Below are 13 crystals of three elements with their band gaps. The values come from calculations with HSE06, run in VASP 6.6.1. The geometries come from an earlier relaxation with PBEsol. The mean atomic mass was not calculated with the other values. It is taken from the formula.

```
crystal,structure,band gap (eV),mean atomic mass (u)
Sc2InN3,P3m1,2.73,41
SrZrO3,Imma,5.21,45
Sr2PH,P3m1,2.26,52
Mg2TeS,P6_3mc,2.38,52
GaAl3As4,Amm2,1.97,56
Cd2HgF6,Immm,4.01,60
GaAlAs2,Cm,1.72,62
ZrHfS4,P2_1/m,1.70,66
Al4RuOs,C2/m,0.77,67
Al2GaSb3,Cc,1.63,81
GaAuSe2,P3m1,0.00,106
ScTlTe2,P4/mmm,0.00,126
BaAuAs,P6_3/mmc,0.00,136
```

Crystals with a higher mean atomic mass mostly have a smaller band gap. This does not hold for Cd2HgF6 and Sr2PH. Cd2HgF6 has the higher mean atomic mass of the two, 60 u against 52 u. Its band gap of 4.01 eV is larger than the 2.26 eV of Sr2PH.